Band gap and effective electron mass in crystals of four elements

The following table contains the band gap and effective electron mass of 15 crystals of four elements. None of the values are measured. They were obtained from calculations with PBEsol in SIESTA 5.4.2. The atomic positions and cell shapes were optimized in advance with another method, HSE06. The column for mean atomic mass comes from the chemical formula alone and not from the calculations.

```
crystal               band gap (eV)  mean atomic mass (u)  electron mass (mₑ)
ZnCu2GeS4 (Ama2)              0.591                    49                0.15
Ag4WMoO8 (F-43m)              1.744                    60                0.82
ZnAg2SiTe4 (I-4)              0.717                   102                0.08
CsRbPb2Br6 (P4/mmm)           1.607                   111                0.20
CsRb3Pb4Br12 (Im-3m)          1.600                   109                0.20
Sc2In2P3F3 (C2)               0.445                    47                0.25
ZnCu2GeS4 (Aem2)              0.668                    49                0.15
MgAg2SiTe4 (I-4)              0.970                    97                0.11
Ba2RuBiO6 (Fm-3m)             0.313                    68                1.27
Nb4Co4SiGe3 (P-43m)           1.010                    71                0.23
ScAgSeS (R3m)                 1.079                    66                1.20
MgZn2CdS4 (I-42m)             2.096                    49                0.18
Zn2GaAgSe4 (I-42m)            0.740                    78                0.08
ScTaPb2O6 (P2_1/c)            2.489                    74                0.32
Cs3RbPb4Br12 (Im-3m)          1.612                   114                0.20
```

The mean effective electron mass is 0.80 mₑ among the 3 crystals that contain oxygen and 0.25 mₑ among those that do not. No clear connection between the effective electron mass and the mean atomic mass can be seen among these crystals.